The formation energy, mean nearest-neighbour distance and density shown here for 11 crystals of three elements come from PBE+D3(BJ) calculations run in GPAW. Unlike the other columns, the mean atomic mass is simply worked out from each formula.

| crystal | structure | mean atomic mass (u) | formation energy (eV/atom) | mean nearest-neighbour distance (Å) | density (g/cm³) |
|---|---|---|---|---|---|
| P2TeO8 | Pnnm | 28.87 | -1.50 | 1.5893 | 3.89 |
| Zn2Al2S5 | P-3m1 | 38.34 | -0.92 | 2.4158 | 3.74 |
| ZnCdO2 | Cmmm | 52.45 | -1.18 | 2.0306 | 5.89 |
| ZrSeS | P-6m2 | 67.42 | -1.35 | 2.6361 | 4.92 |
| VGeSe4 | P-3m1 | 73.24 | -0.40 | 2.5262 | 5.91 |
| NbMoSe4 | Pmma | 84.12 | -0.76 | 2.5465 | 6.91 |
| TaNb2Se6 | C2/m | 93.40 | -0.83 | 2.5717 | 7.47 |
| CaMg2I6 | C2/m | 94.45 | -1.58 | 2.9395 | 4.43 |
| W2Se3S | P3m1 | 106.11 | -0.66 | 2.4931 | 9.19 |
| ScAgI4 | P2/m | 110.07 | -1.18 | 2.8998 | 5.36 |
| Pt2Te3S | P3m1 | 134.17 | -0.38 | 2.6246 | 10.14 |

- The formation energy ranges from -1.58 eV/atom for CaMg2I6 up to -0.38 eV/atom for Pt2Te3S.
- Crystals with a higher density tend to have a higher formation energy as well.
- Compare ZrSeS with Zn2Al2S5. Although the density of ZrSeS is higher (4.92 g/cm³ against 3.74 g/cm³), its formation energy is lower, at -1.35 eV/atom against -0.92 eV/atom.
- With a density of 5.89 g/cm³ for ZnCdO2 and 5.91 g/cm³ for VGeSe4, the two are almost level, yet their values of formation energy differ clearly, at -1.18 eV/atom and -0.40 eV/atom.